The following values of the density of states near the Fermi level and degree of spin polarisation near the Fermi level refer to 9 crystals of space group P-6m2 and were obtained from PBEsol calculations performed with CP2K. The structural parameters on which these values rest were obtained in an earlier relaxation with rev-vdW-DF2. No calculation enters the mean atomic mass, which is determined by the formula of each crystal. Calculations of this kind do not establish whether all of these crystals can be made, and some of them exist only on paper.

| crystal | DOS within 0.2 eV of the Fermi level (states/eV per atom) | mean atomic mass (u) | degree of spin polarisation (%) |
|---|---|---|---|
| VPtTe2Se2 | 0.66 | 109.9 | 23.5 |
| ReWS4 | 0.60 | 83.0 | 6.6 |
| VWSe4 | 0.23 | 91.8 | 29.4 |
| VWTe2Se2 | 0.30 | 108.0 | 26.9 |
| VReTe2Se2 | 0.59 | 108.4 | 26.7 |
| VReTe2S2 | 0.66 | 92.7 | 23.4 |
| VWS4 | 0.33 | 60.5 | 34.4 |
| NbVTe2Se2 | 0.71 | 92.8 | 0.4 |
| VReSe2S2 | 0.67 | 76.5 | 21.8 |

Of all entries, the degree of spin polarisation near the Fermi level is highest for VWS4 and lowest for NbVTe2Se2, the values being 34.4 % and 0.4 % respectively. For most pairs of crystals in the table, the one with the higher density of states near the Fermi level has the lower degree of spin polarisation near the Fermi level. The tendency does not hold for VPtTe2Se2 and ReWS4. With a density of states near the Fermi level of 0.66 states/eV per atom, VPtTe2Se2 exceeds ReWS4 (0.60 states/eV per atom) in this respect, but its degree of spin polarisation near the Fermi level of 23.5 % is higher than that of ReWS4, which is 6.6 %.